Below are the density, bulk modulus, shear modulus and Debye temperature of 9 crystals that contain zirconium. All values come from calculations with PET-OMAD-S in UPET.

| crystal | structure | density (g/cm³) | bulk modulus (GPa) | shear modulus (GPa) | elastic Debye temperature (K) |
|---|---|---|---|---|---|
| ZrHf3N4 | C2/c | 12.4 | 259.4 | 149.0 | 509.50 |
| Zr2HfN3 | Immm | 9.6 | 250.2 | 140.1 | 558.60 |
| ZrTi2VN2 | Amm2 | 5.9 | 208.4 | 128.9 | 665.51 |
| Zr2Hf2Si4Se3S | I4mm | 7.3 | 116.9 | 76.0 | 410.18 |
| Zr4Ag4Si3Ge5 | I4mm | 7.5 | 116.8 | 64.8 | 376.67 |
| ZrNbSiGe | Pmm2 | 6.9 | 130.8 | 43.4 | 325.61 |
| ZrHfTi2Si4 | Pmmm | 6.3 | 125.2 | 42.7 | 347.44 |
| ZrPtGe2 | Pmn2_1 | 10.3 | 122.2 | 19.9 | 181.42 |
| ZrPtSn2Se8 | C2/m | 6.4 | 30.4 | 19.6 | 197.46 |

As a tendency, a higher Debye temperature goes with a higher shear modulus. A few crystals may depart from it. An exception can be seen in ZrTi2VN2 and ZrHf3N4. With a Debye temperature of 665.51 K against 509.50 K, ZrTi2VN2 has the higher Debye temperature, and still its shear modulus is lower: 128.9 GPa against 149.0 GPa for ZrHf3N4.

Not all of these crystals are known to exist outside of calculations, and results of this kind do not decide whether they can be made.